**Formation energy and maximum zone-centre phonon frequency without LO shift computed for a set of crystals that contain calcium**

What follows are 12 crystals that contain calcium with their formation energy and maximum zone-centre phonon frequency without LO shift. Every value comes from our own SevenNet-l3i5 calculations in SevenNet 0.13.0.

| crystal | structure | formation energy (eV/atom) | max. phonon at Γ, no LO shift (cm⁻¹) |
|---|---|---|---|
| Ca2ZrTiO6 | P4/mcc | -3.13 | 871.46 |
| CaZrAl2O6 | R32 | -3.03 | 746.73 |
| Ca2Nb2O7 | Cmc2_1 | -2.83 | 853.96 |
| Ca3CdO4 | P4/mmm | -2.49 | 464.95 |
| Ca2NbSnO6 | P4/mmm | -2.35 | 678.38 |
| CaTi2PbTeO5 | Amm2 | -2.32 | 776.76 |
| CaLaSn2O6 | R32 | -2.25 | 427.14 |
| CaCuO2 | P4/mmm | -1.78 | 562.22 |
| BaCa2As2 | Cmc2_1 | -1.16 | 221.84 |
| BaCaAs | I4/mmm | -0.79 | 215.65 |
| CaAl2In2 | Imm2 | -0.19 | 291.43 |
| CaY6Ag | P-6m2 | 0.11 | 140.39 |

Of all the entries, CaY6Ag has the highest formation energy, at 0.11 eV/atom, and Ca2ZrTiO6 has the lowest, at -3.13 eV/atom. There is a rough trend in the table: a higher formation energy mostly comes with a lower maximum zone-centre phonon frequency without LO shift. Take CaTi2PbTeO5 (formation energy -2.32 eV/atom, maximum zone-centre phonon frequency without LO shift 776.76 cm⁻¹) and Ca3CdO4 (formation energy -2.49 eV/atom, maximum zone-centre phonon frequency without LO shift 464.95 cm⁻¹). The first has the higher formation energy, but its maximum zone-centre phonon frequency without LO shift is higher, which goes against the trend.